### Table of maximum gap near the Fermi level and substitution energy for point defects in crystals that contain fluorine

This table contains maximum gap near the Fermi level and substitution energy of 9 point defects in crystals that contain fluorine, computed at the PBE level with GPAW 26.7.0.

| crystal | crystal structure | defect | max. gap near the Fermi level (eV) | substitution energy (eV) |
|---|---|---|---|---|
| NaYF4 | R-3m | Sc-doped, cell of 24 atoms | 5.929 | 1.0 |
| KBiF6 | Ia-3 | Cs-doped, cell of 32 atoms | 4.866 | -0.1 |
| YF3 | ReO3 type | Sn-doped, cell of 32 atoms | 3.398 | 7.9 |
| YAgF4 | R-3m | Pb-doped, cell of 24 atoms | 2.984 | 8.0 |
| K2MgZnF6 | Fm-3m | Cs-doped, cell of 30 atoms | 5.416 | 0.6 |
| KAlF4 | I-4m2 | Cs-doped, cell of 48 atoms | 6.421 | 0.0 |
| NaF | rock salt | Hg-doped, cell of 32 atoms | 3.153 | 4.5 |
| CaCdF4 | R-3m | Al-doped, cell of 24 atoms | 3.823 | 2.8 |
| MgZnF4 | Cmmm | Al-doped, −2% biaxial strain in the (001) plane, cell of 24 atoms | 4.383 | -1.3 |

The maximum gap near the Fermi level is largest for Cs-doped KAlF4 and smallest for Pb-doped YAgF4, with values of 6.421 eV and 2.984 eV respectively. In general, the maximum gap near the Fermi level is smaller where the substitution energy is higher. Not all crystals follow this pattern. For Sc-doped NaYF4, the substitution energy is 1.0 eV and thus higher than the -1.3 eV of Al-doped MgZnF4, while the maximum gap near the Fermi level of Sc-doped NaYF4 (5.929 eV) is larger than that of Al-doped MgZnF4 (4.383 eV). Among the listed crystals, 3 contain potassium. Their mean maximum gap near the Fermi level is 5.568 eV, compared with 3.945 eV for the rest.

The defects are neutral, and their energies are given for atoms exchanged with the pure elements.